# Calculated defect formation energy, outward shift of the neighbours and maximum shift of a host atom of point defects in crystals that contain selenium

The table below lists the defect formation energy, outward shift of the neighbours and maximum shift of a host atom of 7 point defects in crystals that contain selenium, calculated with PET-OMat-S in UPET.

```
crystal     crystal structure                                               defect  defect formation energy (eV)  mean outward shift of neighbours (Å)  max. shift of a host atom (Å)
Zn5TeSeS3                Imm2     Se-on-S antisite (site 2 of 3), cell of 30 atoms                          0.20                                  0.09                            0.1
IrTeSe                     R3           Te vacancy (site 1 of 2), cell of 23 atoms                          1.38                                  0.03                            0.2
NiSe2                    Pa-3                  Ni-on-Se antisite, cell of 24 atoms                          0.85                                  0.01                            0.2
Zn3Cd2SeS4                R3m  S vacancy (next to 1 Cd and 3 Zn), cell of 29 atoms                          2.99                                  0.00                            0.8
NiAsSe                  P2_13                  Ni-on-As antisite, cell of 24 atoms                          1.44                                  0.00                            0.2
CsFeSe2                  Immm                         Cs vacancy, cell of 31 atoms                          2.17                                 -0.02                            0.5
Cd8TeSe7                   Cm           Cd vacancy (site 3 of 8), cell of 31 atoms                          2.77                                 -0.20                            0.4
```

As a rule, the crystals whose defect formation energy is higher are also those whose maximum shift of a host atom is larger. The tendency is not without exceptions. One departure from the trend concerns the Cd vacancy in Cd8TeSe7 and the Cs vacancy in CsFeSe2. With a defect formation energy of 2.77 eV, the Cd vacancy in Cd8TeSe7 lies above the Cs vacancy in CsFeSe2 at 2.17 eV, but its maximum shift of a host atom, 0.4 Å, is smaller than that of the Cs vacancy in CsFeSe2, 0.5 Å. Of the crystals in the table, the S vacancy in Zn3Cd2SeS4 has the highest defect formation energy at 2.99 eV, and the Se-on-S antisite in Zn5TeSeS3 the lowest at 0.20 eV. All defects are treated as neutral, and their energies refer to atoms exchanged with the pure elements.